## Crystals of four elements: volume per atom, Poisson's ratio, bulk modulus and transverse speed of sound

The following table collects calculated volume per atom, Poisson's ratio, bulk modulus and transverse speed of sound for 7 crystals of four elements. We obtain them with PET-OMat-S in UPET. Some of these crystals exist only on paper, and calculations like these cannot show whether all of them can be made.

| crystal | structure | volume per atom (Å³) | Poisson's ratio | bulk modulus (GPa) | transverse speed of sound (km/s) |
|---|---|---|---|---|---|
| Hg4Te2SeS | P4/mmm | 26.372 | 0.34 | 50.52 | 1.403 |
| HfVAsP | Imm2 | 16.717 | 0.29 | 134.93 | 2.834 |
| InTlAsP | Pmm2 | 29.179 | 0.28 | 46.11 | 1.994 |
| Al6As4PN | Pmm2 | 20.389 | 0.27 | 76.82 | 3.466 |
| Ti6CrSiC4 | P-6m2 | 12.088 | 0.27 | 199.97 | 4.757 |
| TaV2SiC2 | P3m1 | 11.433 | 0.25 | 219.39 | 4.074 |
| TaNb2MoAs8 | Pm | 18.168 | 0.22 | 115.95 | 3.115 |

Of all entries, Hg4Te2SeS has the highest Poisson's ratio, at 0.34, and TaNb2MoAs8 the lowest Poisson's ratio, at 0.22. The Poisson's ratio and the transverse speed of sound tend to move in opposite directions: a higher Poisson's ratio usually comes with a lower transverse speed of sound. Ti6CrSiC4 runs against this tendency: its Poisson's ratio is higher than that of TaNb2MoAs8 (0.27 against 0.22), yet its transverse speed of sound is higher (4.757 km/s against 3.115 km/s).